**Computed formation energy and Fermi velocity of selected crystals that contain indium**

For 11 crystals that contain indium, we calculated the formation energy and Fermi velocity with PBEsol, using GPAW, and collect the results in the following table.

```
crystal   structure  formation energy (eV/atom)  mean Fermi velocity (×10⁵ m/s)
InSi          I-4m2                      0.3498                            10.4
In2NiSn     Heusler                      0.2852                             6.0
InAgSi         I4mm                      0.2476                            10.5
InCu2Ag        P3m1                      0.1740                             9.3
AlIn3        I4/mmm                      0.1007                            12.2
InTlBi2      P4/mmm                      0.0141                             9.0
InTe3           R3m                     -0.0158                             5.7
InAuTe2         R3m                     -0.1581                             4.4
MnInNiPt      F-43m                     -0.1985                             5.4
InAuPdSn       P3m1                     -0.3799                             8.0
InPbO2       P4/mmm                     -0.8651                             5.0
```

The formation energy ranges from -0.8651 eV/atom for InPbO2 to 0.3498 eV/atom for InSi. Looking down the table, one sees that the Fermi velocity mostly follows the formation energy: crystals with a higher formation energy usually have a higher Fermi velocity. The trend does not hold for In2NiSn and AlIn3. Although In2NiSn has the higher formation energy of the two (0.2852 eV/atom against 0.1007 eV/atom), its Fermi velocity is lower than that of AlIn3 (6.0 ×10⁵ m/s against 12.2 ×10⁵ m/s).